The following table holds calculated density and lattice parameter a for 9 crystals of space group P-3m1 that contain gold. We run all calculations with LDA in SIESTA.

```
crystal    density (g/cm³)  a (Å)
GaAu2BiO4           10.842   3.18
GaAuTeSe             8.160   3.70
In2CuAu             10.532   4.15
InAuI4               7.071   4.17
CuAuSn2             10.478   4.19
CuAu5Sn6            11.492   4.25
InAu3Sn4            10.403   4.34
BaGa3Au2             9.678   4.38
AuPd                16.300   4.45
```

- AuPd shows the largest lattice parameter a in the table, at 4.45 Å, while GaAu2BiO4 has the smallest, at 3.18 Å.
- Sorting by density does not bring the lattice parameter a values into any clear order.
- A mean lattice parameter a of 3.75 Å holds for the 3 crystals that contain gallium, against 4.26 Å for the remaining ones.